Computed effective hole mass and density for crystals that contain tin

Calculations with PBE in VASP 6.6.1 gave the effective hole mass and density of 8 crystals that contain tin, which are listed in the table.

| crystal | hole mass (mₑ) | density (g/cm³) |
|---|---|---|
| ZrZn4SiGeSnN8 (P1) | 0.6 | 5.7 |
| Si3SnO8 (Imm2) | 1.4 | 5.0 |
| GeSn5O6 (Cm) | 1.5 | 5.8 |
| CsKSn2I6 (P4/mmm) | 0.1 | 3.9 |
| Ti2SnPbO6 (R-3) | 2.1 | 5.4 |
| Hf5SnN8 (R-3m) | 0.6 | 9.9 |
| Hf2SiSnO8 (Imm2) | 2.0 | 7.6 |
| Li4SnS3O (Cmc2_1) | 1.0 | 2.7 |

Across the entries, the effective hole mass and the density varied without a clear pattern between them. Across the table, the density ranged from 2.7 g/cm³ for Li4SnS3O to 9.9 g/cm³ for Hf5SnN8.